Computed density and volume per atom of crystals that contain indium

For 9 crystals that contain indium, we calculated the density and volume per atom with PET-OMAD-S, using UPET. The results are collected in the table. Unlike the other columns, the mean atomic mass comes straight from the formula and not from the calculations.

\begin{tabular}{lrrrr}
\hline
crystal & structure & mean atomic mass (u) & density (g/cm³) & volume per atom (Å³) \\
\hline
Sc4GaIn2N7 & I4mm & 41.2 & 6.02 & 11.38 \\
In3BN4 & Pm & 51.4 & 6.67 & 12.80 \\
LaIn2BO6 & R32 & 47.5 & 6.17 & 12.80 \\
Al3InAg4 & P-6m2 & 78.4 & 7.64 & 17.04 \\
In2AsP & P4/nmm & 83.9 & 6.49 & 21.48 \\
InS & Pnnm & 73.4 & 5.29 & 23.06 \\
In8As3P5 & Pm & 81.1 & 5.10 & 26.43 \\
GaInSbAs & P3m1 & 95.3 & 5.55 & 28.53 \\
CsBaInP2 & P-4m2 & 89.4 & 3.67 & 40.41 \\
\hline
\end{tabular}

The mean atomic mass and the volume per atom tend to move together in this table, although not every pair of crystals follows the pattern. One exception is Al3InAg4, whose mean atomic mass of 78.4 u is higher than the 73.4 u of InS, whilst its volume per atom, 17.04 Å³, is smaller than 23.06 Å³. Averaged over the 3 crystals that contain phosphorus, the volume per atom comes to 29.44 Å³. The other crystals average 17.60 Å³. The calculations say nothing about whether each of these crystals can be made. Some of them have so far existed only on paper.